## Calculated longitudinal speed of sound and maximum zone-centre phonon frequency without LO shift for crystals that contain oxygen

Calculated with PBEsol in VASP 6.6.1, the longitudinal speed of sound and maximum zone-centre phonon frequency without LO shift of 14 crystals that contain oxygen are collected in the table below.

```
crystal    structure  longitudinal speed of sound (km/s)  max. phonon at Γ, no LO shift (cm⁻¹)
TiPbTeO2        P4mm                               4.461                                 418.6
Sr6ZrO8        Fm-3m                               5.961                                 561.7
Sr2SiO4       I4/mmm                               6.896                                 610.8
LaScO3         P-6m2                               6.286                                 648.4
Ga2O3           R-3c                               7.349                                 669.8
ScInCu2O4       P2/m                               5.886                                 671.3
Ti2CO           R-3m                               9.099                                 694.4
Ca2PdO3         Immm                               6.486                                 741.9
K2NiO2        I4/mmm                               4.296                                 829.6
SnSiO4        I4_1/a                               7.136                                 885.3
LiTaO3        P4/mbm                               6.606                                 897.7
YVO4        I4_1/amd                               6.926                                 899.4
CsNO3            R3m                               2.438                                1373.0
NaAgH2O2        Pma2                               3.441                                3510.7
```

At 3510.7 cm⁻¹, the maximum zone-centre phonon frequency without LO shift of NaAgH2O2 is the highest in the set, and at 418.6 cm⁻¹, that of TiPbTeO2 is the lowest. In this table, the maximum zone-centre phonon frequency without LO shift and the longitudinal speed of sound show no clear relation.